Listed here are 16 point defects in crystals that contain nitrogen with their change in volume per atom, distance to the site's neighbours and density of states near the Fermi level, calculated with PBE in VASP 6.6.1.

| crystal | crystal structure | defect | change in volume (%) | mean distance to neighbours (Å) | DOS within 0.4 eV of the Fermi level (states/eV per atom) |
|---|---|---|---|---|---|
| InN | rock salt | 25% O | 4.549 | 2.3893 | 0.15 |
| ScN | rock salt | 12.5% C | 1.419 | 2.2806 | 0.20 |
| ZrHf6N7 | C2/m | 14.3% C | 1.114 | 2.2656 | 0.28 |
| Ti4VCN4 | R3m | 8.33% O | 0.795 | 2.2405 | 0.49 |
| Ta3WN4 | P-6m2 | 6.25% O | 0.742 | 2.2857 | 0.26 |
| TaMoN2 | Pmm2 | 6.25% O | 0.574 | 2.2806 | 0.43 |
| YInN2 | P4/mmm | Zr-doped, cell of 32 atoms | 0.388 | 2.2802 | 0.08 |
| ScTi3N4 | Pm-3m | Mg-doped, cell of 32 atoms | 0.360 | 2.1931 | 0.36 |
| NbMoCN | P3m1 | 11.1% O | 0.213 | 2.2414 | 0.37 |
| ZrTiN2 | R-3m | Fe-doped, cell of 28 atoms | 0.185 | 2.2462 | 0.39 |
| HfNbN2 | P-6m2 | 11.1% Ta | −0.018 | 2.2059 | 0.36 |
| NbN | Amm2 | 12.5% Ta, −1.2% biaxial strain in the (10-10) plane | −0.030 | 2.2110 | 0.12 |
| Ti3Nb2C2N3 | R3m | 16.7% W | −0.404 | 2.1675 | 0.38 |
| Hf2TiN3 | Immm | 10% Ta | −0.585 | 2.2295 | 0.39 |
| Ga4In2As3N3 | P3m1 | 16.7% C | −0.614 | 2.1789 | 0.16 |
| ZrN | rock salt | 25% Nb | −2.892 | 2.2759 | 0.41 |

The distance to the site's neighbours ranges from 2.1675 Å for Ti3Nb2C2N3 with 16.7% W to 2.3893 Å for InN with 25% O. The change in volume per atom tends to be larger in crystals whose distance to the site's neighbours is larger. Compare ZrN with 25% Nb and Mg-doped ScTi3N4. The distance to the site's neighbours is 2.2759 Å for ZrN with 25% Nb and 2.1931 Å for Mg-doped ScTi3N4. The change in volume per atom of ZrN with 25% Nb, −2.892 %, is nevertheless smaller than that of Mg-doped ScTi3N4, 0.360 %. Although TaMoN2 with 6.25% O and ZrN with 25% Nb have similar distances to the site's neighbours, 2.2806 Å and 2.2759 Å, their changes in volume per atom of 0.574 % and −2.892 % are clearly different.